For 11 crystals of four elements, the minimum direct gaps given below were calculated with vdW-DF-cx using SIESTA. All structures were taken after a relaxation with PBE+D3(BJ). The mean atomic mass is not a result of the calculations. It follows from the formula.

```
crystal             mean atomic mass (u)  minimum direct gap (eV)
YCuCl2F2 (P4mm)                       44                      2.0
W2Mo2SeS7 (P3m1)                      72                      1.6
W2MoSe3S3 (Cm)                        89                      1.5
WMoSe3S (P3m1)                        91                      1.3
Al3B3P2N4 (Amm2)                      19                      1.2
HfGa2CdO6 (P-3m1)                     53                      1.1
ZrHfSn2S8 (Pm)                        64                      1.1
WMoSe2S2 (P3m1)                       84                      0.8
TiSn2Se3S3 (P3m1)                     69                      0.3
ZrPtP2Cl2 (Pm)                        70                      0.3
Ga8Te3Se3S2 (P3m1)                    78                      0.2
```

The largest minimum direct gap belongs to YCuCl2F2, at 2.0 eV. The smallest belongs to Ga8Te3Se3S2, at 0.2 eV. Knowing the minimum direct gap of a crystal in this table says little about its mean atomic mass.